Band gaps across crystals that contain nitrogen

Band gaps, calculated with LDA (VWN) in FLEUR MaX-R8.1, for 9 crystals that contain nitrogen. Values are below. Structures were relaxed beforehand with a different method, PBEsol. Not computed: mean atomic mass. It is fixed by the formula.

```
crystal	band gap (eV)	mean atomic mass (u)
GdN (rock salt)	0.000	85.6
Zr5HfN6 (P-6m2)	0.000	59.9
Nb2Mo3N5 (P-6m2)	0.000	54.4
GaInN2 (P3m1)	0.369	53.1
ZrTi2N3 (I4/mmm)	0.000	38.2
ScAlGa2N4 (P-42m)	2.561	33.4
Sc3GaN4 (R-3m)	0.400	32.6
GaAl3N4 (Pm-3m)	1.677	25.8
YAl5N6 (P2/m)	1.827	25.7
```

Split the table. The 3 crystals that contain aluminium have a mean band gap of 2.022 eV. The remaining ones have 0.128 eV. Mean atomic mass and band gap tend to move in opposite directions here. There are exceptions. One case that does not fit: ScAlGa2N4 against GaAl3N4. The mean atomic mass of ScAlGa2N4 is higher (33.4 u against 25.8 u). Its band gap is larger (2.561 eV against 1.677 eV).